# Formation energy, maximum zone-centre phonon frequency without LO shift and minimum optical phonon frequency of crystals of space group I4/mcm

The formation energy, maximum zone-centre phonon frequency without LO shift and minimum optical phonon frequency given below for 17 crystals of space group I4/mcm were obtained from r2SCAN calculations performed with the unnamed code.

| crystal | formation energy (eV/atom) | max. phonon at Γ, no LO shift (cm⁻¹) | min. optical phonon at Γ (cm⁻¹) |
|---|---|---|---|
| Th2Au | -0.4700 | 117.44 | 40.6 |
| Th2Pd | -0.5269 | 134.30 | 60.5 |
| Th2Cu | -0.0918 | 137.31 | 27.6 |
| Th2Zn | -0.1746 | 154.59 | 48.2 |
| Th2Ga | -0.4220 | 157.79 | 47.3 |
| Th2Ge | -0.6465 | 168.76 | 50.1 |
| KInTe2 | -0.8930 | 186.96 | 52.3 |
| Zr2Ni | -0.3149 | 207.78 | 122.8 |
| MgSb2 | -0.0169 | 256.11 | -45.7 |
| KSn2Cl5 | -1.4452 | 259.90 | -34.7 |
| Th2Si | -0.5638 | 273.16 | -62.7 |
| CsInS2 | -1.1530 | 330.74 | 44.4 |
| Al2Cu | -0.1641 | 332.73 | 148.1 |
| RbInS2 | -1.1585 | 337.06 | 62.3 |
| KInS2 | -1.1594 | 341.60 | 76.3 |
| Mn2P | -0.0242 | 501.16 | 175.9 |
| YAlO3 | -3.6028 | 803.97 | -169.4 |

No clear relation between the formation energy and the minimum optical phonon frequency is apparent in this table.

Negative values in this table denote imaginary phonon frequencies, which indicate that the structure is not stable in this form.